In the table, calculated values of the surface energy and mean nearest-neighbour distance are given for 9 films with (11-20) faces. The calculations were performed with LAMMPS 22 Jul 2025 at the EAM level.

```
crystal        crystal structure   film  surface energy (J/m²)  mean nearest-neighbour distance (Å)
MgPb2(11-20)               P-6m2  6.9 Å                    0.4                                 3.24
AgPt(11-20)              WC type  4.2 Å                    2.0                                 2.63
TaAl(11-20)              WC type  7.3 Å                    1.6                                 2.74
Al2Ni(11-20)               P-3m1  5.6 Å                    1.5                                 2.47
AgAu(11-20)              WC type  5.8 Å                    1.1                                 2.73
NiPd(11-20)                 R-3m  5.4 Å                    1.8                                 2.52
Al3Cu2(11-20)              P-3m1  6.1 Å                    1.1                                 2.44
AlNi(11-20)                 P3m1  4.1 Å                    1.7                                 2.48
AuPt(11-20)              WC type  8.3 Å                    1.6                                 2.67
```

Among the crystals listed, the surface energy is highest for AgPt(11-20), at 2.0 J/m², and lowest for MgPb2(11-20), at 0.4 J/m². For the crystals listed, the surface energy does not follow the mean nearest-neighbour distance in any evident way.